# Table of electron affinity, surface energy and minimum direct gap for films with (110) faces

The table lists 9 films with (110) faces with their electron affinity, surface energy and minimum direct gap. Every value comes from my LDA calculations in GPAW.

```
crystal     crystal structure    film  electron affinity (eV)  surface energy (J/m²)  minimum direct gap (eV)
GaSb(110)         zinc blende  17.1 Å                    4.10                   0.67                     0.62
K2Se3(110)             Cmc2_1  17.9 Å                    3.67                   0.30                     0.77
CdO(110)          zinc blende   3.5 Å                    5.14                   0.86                     0.91
ZnTe(110)         zinc blende  12.7 Å                    3.57                   0.44                     1.69
SrO(110)            rock salt   3.6 Å                    1.58                   1.09                     1.92
CdF2(110)            fluorite   5.6 Å                    4.63                   0.78                     3.04
MgO(110)          zinc blende   9.6 Å                    2.89                   1.57                     3.20
RbBr(110)           CsCl type  11.2 Å                    1.76                   0.23                     3.68
CaF2(110)            fluorite   9.4 Å                    1.10                   0.81                     5.86
```

Of all the crystals here, MgO(110) has the highest surface energy, 1.57 J/m², and RbBr(110) the lowest surface energy, 0.23 J/m². I looked for a trend between minimum direct gap and surface energy, but the values look scattered. For the 3 crystals that contain oxygen I get a mean surface energy of 1.17 J/m², against 0.54 J/m² for all the others.